## Crystals of space group Fmmm that contain germanium, formation energy, density and lattice parameter a from calculation

Table contents: formation energy, density and lattice parameter a of 6 crystals of space group Fmmm that contain germanium, from PBE calculations performed with Quantum ESPRESSO 7.5.

```
crystal       formation energy (eV/atom)  density (g/cm³)  a (Å)
Si6GeSnO16                        -2.233            4.848  5.581
Zr2Hf2Ni7Ge6                      -0.597            9.213  7.908
Ca2InGe                           -0.514            4.266  8.634
Ca2CdGe                           -0.467            4.294  7.933
Ca2ZnGe                           -0.436            3.812  8.006
GeSn                               0.148            6.596  5.481
```

A higher density is mostly accompanied by a smaller lattice parameter a. Compared with Si6GeSnO16, Zr2Hf2Ni7Ge6 has a higher density (9.213 g/cm³ against 4.848 g/cm³), while its lattice parameter a is larger (7.908 Å against 5.581 Å). For the subset of 3 crystals that contain calcium, the mean lattice parameter a is 8.191 Å. For the remaining crystals it is 6.323 Å. The largest lattice parameter a is found for Ca2InGe, the smallest lattice parameter a for GeSn. Measured volumes are usually slightly smaller than those from PBE, which makes the computed densities slightly too low.